Crystals of space group P-62m: volume per atom, electronic permittivity and minimum optical phonon frequency

For 6 crystals of space group P-62m I calculated the volume per atom, electronic permittivity and minimum optical phonon frequency with PBE, using VASP 6.6.1, and collected the results in the table below.

| crystal | volume per atom (Å³) | electronic relative permittivity | min. optical phonon at Γ (cm⁻¹) |
|---|---|---|---|
| NaO | 12.826 | 2.5 | 137.9 |
| Mg4PI5 | 35.840 | 4.5 | −129.8 |
| Mg4PCl5 | 25.090 | 3.3 | 70.4 |
| KO | 18.927 | 2.5 | 98.6 |
| LiO | 8.359 | 2.9 | 86.3 |
| Mg4PBr5 | 29.109 | 3.8 | 46.3 |

A clean example is Mg4PCl5 3.3, Mg4PBr5 3.8, Mg4PI5 4.5: one element runs down its group and the electronic permittivity increases steadily. Looking down the columns, crystals with a higher minimum optical phonon frequency usually show a lower electronic permittivity. The mean electronic permittivity is 2.6 for the 3 crystals that contain oxygen and 3.9 for all the others. Volumes calculated with PBE are usually slightly too large, and the densities slightly too low. Keep in mind that a negative value among these phonon frequencies marks an imaginary frequency. When one shows up, the structure is not stable in this form.